Maximum zone-centre phonon frequency without LO shift and volume per atom computed for a set of crystals of space group R32

The table lists maximum zone-centre phonon frequency without LO shift and volume per atom for 16 crystals of space group R32, calculated with MACE-MPA-0+D3(BJ) in MACE 0.3.16.

```
crystal    max. phonon at Γ, no LO shift (cm⁻¹)  volume per atom (Å³)
SrTi2B2O7                                1139.1                  15.8
SrY2TiO6                                  678.4                  15.0
Y2TiPbO6                                  661.6                  14.8
Y2TiSnO6                                  644.5                  14.5
Na2NbPO6                                 1178.5                  14.1
Na2NbAsO6                                 848.4                  14.0
BaSc2SnO6                                 720.1                  13.7
Na2NbNO6                                 1256.8                  13.6
MgSnO3                                    655.8                  11.4
BaAl2SnO6                                 739.9                  11.4
BaZrAl2O6                                 748.6                  11.0
LaAl2BiO6                                 733.6                  11.0
BaTiAl2O6                                 786.8                  10.9
SrAl2SnO6                                 776.3                  10.6
CaZrAl2O6                                 791.6                   9.9
MgAl2SnO6                                 729.0                   9.6
```

In this table, maximum zone-centre phonon frequency without LO shift and volume per atom show no clear relation to each other. For Y2TiPbO6 and MgSnO3, the maximum zone-centre phonon frequency without LO shift is nearly equal (661.6 cm⁻¹ against 655.8 cm⁻¹), whereas the volume per atom differs markedly (14.8 Å³ against 11.4 Å³).